Calculated defect formation energy and density of states near the Fermi level for rhodium vacancies

In the following table, 12 rhodium vacancies are compared by their defect formation energy and density of states near the Fermi level. These values come from calculations with PBEsol in Quantum ESPRESSO 7.5.

| crystal | crystal structure | defect | defect formation energy (eV) | DOS within 0.4 eV of the Fermi level (states/eV per atom) |
|---|---|---|---|---|
| YRh2 | cubic Laves | Rh vacancy, cell of 23 atoms | 2.5 | 0.74 |
| CuRh2Se4 | spinel | Rh vacancy, cell of 27 atoms | 2.2 | 0.52 |
| RhB | NiAs type | Rh vacancy, cell of 31 atoms | 2.3 | 0.18 |
| RhTe | NiAs type | Rh vacancy, cell of 31 atoms | −0.2 | 0.63 |
| Al2CuRh | Pmm2 | Rh vacancy (site 3 of 3), cell of 23 atoms | 2.0 | 0.30 |
| RhO2 | P4_2/mnm | Rh vacancy, cell of 23 atoms | 2.4 | 0.67 |
| LiAl2Rh | I4/mmm | Rh vacancy, +2% biaxial strain in the (001) plane, cell of 31 atoms | 3.2 | 0.36 |
| PtRh | R-3m | Rh vacancy, cell of 31 atoms | 1.5 | 1.55 |
| LiHf2InRh4 | R-3m | Rh vacancy (next to 4 Hf, 1 In, 3 Li and 6 Rh), cell of 31 atoms | 2.6 | 0.39 |
| Rh2P | antifluorite | Rh vacancy, cell of 23 atoms | 1.8 | 0.36 |
| PtRhO4 | Cmmm | Rh vacancy, cell of 23 atoms | 4.4 | 0.66 |
| LaRh3B2 | P6/mmm | Rh vacancy, cell of 35 atoms | 3.0 | 0.47 |

The defect formation energy ranges from −0.2 eV for the Rh vacancy in RhTe up to 4.4 eV for the Rh vacancy in PtRhO4. In this table, there is no clear relation between the density of states near the Fermi level and the defect formation energy. The Rh vacancy in RhO2 and the Rh vacancy in PtRhO4 are almost equal in density of states near the Fermi level, at 0.67 states/eV per atom and 0.66 states/eV per atom, yet they differ clearly in defect formation energy, which is 2.4 eV for the Rh vacancy in RhO2 and 4.4 eV for the Rh vacancy in PtRhO4.

The energies of the defects are for the neutral case, where atoms are exchanged with the pure elements.